## Computed Young's modulus, mean nearest-neighbour distance, transverse speed of sound and elastic constant C12 for a set of crystals of space group R3m that contain arsenic

This table gives Young's modulus, mean nearest-neighbour distance, transverse speed of sound and elastic constant C12 for 8 crystals of space group R3m that contain arsenic. The values are not measured. They were calculated with SevenNet-0, using SevenNet 0.13.0.

<table>
<tr><th>crystal</th><th>Young's modulus (GPa)</th><th>mean nearest-neighbour distance (Å)</th><th>transverse speed of sound (km/s)</th><th>C12 (GPa)</th></tr>
<tr><td>Al3GaCd4As4S4</td><td>49</td><td>2.416</td><td>2.05</td><td>35.89</td></tr>
<tr><td>Al5SbAs2P2</td><td>82</td><td>2.434</td><td>3.07</td><td>48.87</td></tr>
<tr><td>Ga5SbAs2P2</td><td>65</td><td>2.441</td><td>2.27</td><td>40.87</td></tr>
<tr><td>GaAlAs2</td><td>78</td><td>2.482</td><td>2.64</td><td>43.57</td></tr>
<tr><td>Al2Ga5Sb4As3</td><td>51</td><td>2.556</td><td>2.00</td><td>34.23</td></tr>
<tr><td>MnInAsSe</td><td>43</td><td>2.607</td><td>1.81</td><td>41.07</td></tr>
<tr><td>MgSnAs2</td><td>34</td><td>2.621</td><td>1.74</td><td>35.76</td></tr>
<tr><td>In5SbAs2P2</td><td>42</td><td>2.638</td><td>1.75</td><td>30.51</td></tr>
</table>

Among these crystals, the Young's modulus ranges from 34 GPa for MgSnAs2 to 82 GPa for Al5SbAs2P2. The Young's modulus and the transverse speed of sound tend to rise together: a higher Young's modulus usually goes with a higher transverse speed of sound. The tendency does not hold for Al2Ga5Sb4As3 and Al3GaCd4As4S4. For Al2Ga5Sb4As3, the Young's modulus is 51 GPa and the transverse speed of sound is 2.00 km/s. For Al3GaCd4As4S4, they are 49 GPa and 2.05 km/s. So Al2Ga5Sb4As3 has the higher Young's modulus but the lower transverse speed of sound.